The table below lists the ionisation energy, band gap and electron affinity of 6 films with (110) faces that contain nitrogen. All values were calculated with LDA in SIESTA 5.4.2. The crystal structures had been relaxed beforehand with a different method, r2SCAN.

| crystal | crystal structure | film | ionisation energy (eV) | band gap (eV) | electron affinity (eV) |
|---|---|---|---|---|---|
| NbN(110) | I4_1md | 17.5 Å | 2.92 | 0.25 | 2.67 |
| AlN(110) | rock salt | 21.5 Å | 4.78 | 1.26 | 3.52 |
| LiGe2N3(110) | Cmc2_1 | 14.3 Å | 5.88 | 2.58 | 3.30 |
| GaN(110) | zinc blende | 9.5 Å | 5.96 | 1.65 | 4.32 |
| Ge2N2O(110) | Cmc2_1 | 4.9 Å | 6.75 | 1.94 | 4.81 |
| BN(110) | zinc blende | 15.3 Å | 7.00 | 2.41 | 4.59 |

The electron affinity is largest for Ge2N2O(110) (4.81 eV). It is smallest for NbN(110) (2.67 eV). Crystals with a larger electron affinity tend to have a higher ionisation energy as well. One exception is AlN(110). Its electron affinity of 3.52 eV exceeds the 3.30 eV of LiGe2N3(110), but its ionisation energy (4.78 eV) is lower than that of LiGe2N3(110) (5.88 eV).